Films that contain oxygen compared by electron affinity, ionisation energy and band gap

Each row of the table belongs to one of 13 films that contain oxygen and shows its electron affinity, ionisation energy and band gap, as VASP calculates them with TASK. The crystal structures come from an earlier relaxation with HSE06.

| crystal | crystal structure | film | electron affinity (eV) | ionisation energy (eV) | band gap (eV) |
|---|---|---|---|---|---|
| MgGeO3(10-11) | R-3 | 4.1 Å | 0.507 | 5.31 | 4.806 |
| NbAlO4(010) | P2_12_12 | 7.4 Å | 3.171 | 6.56 | 3.391 |
| In2O3(11-20) | R-3c | 11.0 Å | 4.766 | 6.64 | 1.871 |
| GaHO2(010) | Pnma | 7.4 Å | 2.423 | 6.82 | 4.395 |
| HfO2(101) | P4_2/nmc | 14.6 Å | 1.334 | 6.89 | 5.560 |
| ScTaO4(110) | P2/c | 7.3 Å | 2.321 | 6.91 | 4.585 |
| SrGeTeO6(11-20) | P312 | 10.2 Å | 3.875 | 7.07 | 3.197 |
| ZrGeO4(101) | I4_1/a | 4.4 Å | 2.521 | 7.22 | 4.698 |
| SnO2(101) | rutile | 8.0 Å | 5.389 | 7.32 | 1.934 |
| GaSiO3(11-20) | P-31m | 7.0 Å | 2.741 | 7.62 | 4.876 |
| MgNiO3(0001) | R-3 | 9.0 Å | 5.998 | 7.68 | 1.682 |
| TiO2(101) | I4_1/amd | 14.0 Å | 4.429 | 7.75 | 3.323 |
| ZnMoO4(110) | P2/c | 3.6 Å | 3.564 | 7.86 | 4.294 |

Of all entries, MgNiO3(0001) has the largest electron affinity, at 5.998 eV, and MgGeO3(10-11) the smallest electron affinity, at 0.507 eV. As a rule, the band gap is smaller where the electron affinity is larger. GaSiO3(11-20) runs against this tendency: its electron affinity is larger than that of ScTaO4(110) (2.741 eV against 2.321 eV), yet its band gap is larger (4.876 eV against 4.585 eV).